Computed distance to the site's neighbours and change in volume per atom of some sulfur-doped crystals

Here we compare 8 sulfur-doped crystals by their distance to the site's neighbours and change in volume per atom. The values are not measured but calculated, with r2SCAN in VASP.

\begin{tabular}{lrrrr}
\hline
crystal & crystal structure & defect & mean distance to neighbours (Å) & change in volume (\%) \\
\hline
Na6BrClO2 & Fm-3m & S-doped, cell of 40 atoms & 3.064 & -0.220 \\
InSb & zinc blende & S-doped, cell of 32 atoms & 2.717 & -0.592 \\
TaNbP2 & Cm & S-doped, cell of 24 atoms & 2.535 & -0.303 \\
Zr3HfN4 & Pm-3m & S-doped, cell of 64 atoms & 2.473 & 1.563 \\
MoP & WC type & S-doped, cell of 36 atoms & 2.454 & 0.016 \\
Hf2SnC & P6\_3/mmc & S-doped, cell of 32 atoms & 2.442 & 1.660 \\
Ti8CN3 & P-4m2 & S-doped, cell of 24 atoms & 2.257 & 4.458 \\
SiC & wurtzite & S-doped, cell of 36 atoms & 2.220 & 2.962 \\
\hline
\end{tabular}

There is a tendency for change in volume per atom and distance to the site's neighbours to run in opposite directions: a larger change in volume per atom generally comes with a smaller distance to the site's neighbours. An exception is S-doped Na6BrClO2: its change in volume per atom is larger than that of S-doped InSb (−0.220 % against −0.592 %), yet its distance to the site's neighbours is larger (3.064 Å against 2.717 Å). Looking down the column for change in volume per atom, we find the largest value for S-doped Ti8CN3 (4.458 %) and the smallest for S-doped InSb (−0.592 %).